### Band gap on the k-point mesh, formation energy and net spin moment per atom, calculated for crystals of three elements

The table gives band gap on the k-point mesh, formation energy and net spin moment per atom for 7 crystals of three elements, calculated with PBE+U in VASP. A gap below 0.1 eV counts as zero.

```
crystal           gap on the k-point mesh (eV)  formation energy (eV/atom)  net moment per atom (μB)
Gd3CoGe2 (Pnma)                           0.00                      −0.679                      3.56
MnCo6O8 (R-3m)                            1.83                      −1.411                      0.20
CoPbF5 (P2_1/c)                           1.48                      −2.433                      0.00
LiCoO2 (Fd-3m)                            2.39                      −1.776                      0.00
Eu12Rh6Pb (Im-3)                          0.00                      −0.278                      4.54
Na3V6O13 (C2/m)                           0.35                      −2.377                      0.32
Co6OF11 (Amm2)                            1.45                      −2.252                      0.06
```

The band gap on the k-point mesh averages 1.51 eV among the 4 crystals that contain oxygen and 0.49 eV among the rest. Band gap on the k-point mesh and net spin moment per atom tend to move in opposite directions in this table. The tendency fails for MnCo6O8 and CoPbF5: band gap on the k-point mesh 1.83 eV against 1.48 eV, net spin moment per atom 0.20 μB against 0.00 μB. The crystal with the larger band gap on the k-point mesh, MnCo6O8, has the larger net spin moment per atom.